## Sheets that contain sulfur: interlayer binding energy and work function

For 6 sheets that contain sulfur, the interlayer binding energy and work function listed here come from calculations with PBE+D3(BJ), carried out in VASP.

```
crystal,form,binding energy of the two layers (J/m²),work function (eV)
MnS2,"turned 180°, S over Mn",0.35,5.70
Ta2SiS2,"parallel, S over S",0.39,5.06
TiS2,"parallel, S over a deeper S",0.50,5.81
TaS2,"parallel, S over a hollow",0.52,5.92
VS2,"parallel, S over a hollow",0.56,5.94
NbS2,"turned 180°, S over a hollow",0.57,6.09
```

- Broadly speaking, a larger work function goes hand in hand with a higher interlayer binding energy in this table.
- The comparison between MnS2 and Ta2SiS2 breaks the pattern. The work function is 5.70 eV for MnS2 and 5.06 eV for Ta2SiS2, but the interlayer binding energy of MnS2, 0.35 J/m², is lower than the 0.39 J/m² found for Ta2SiS2.
- The highest interlayer binding energy in the table belongs to NbS2, at 0.57 J/m², while MnS2 sits at the other end with 0.35 J/m².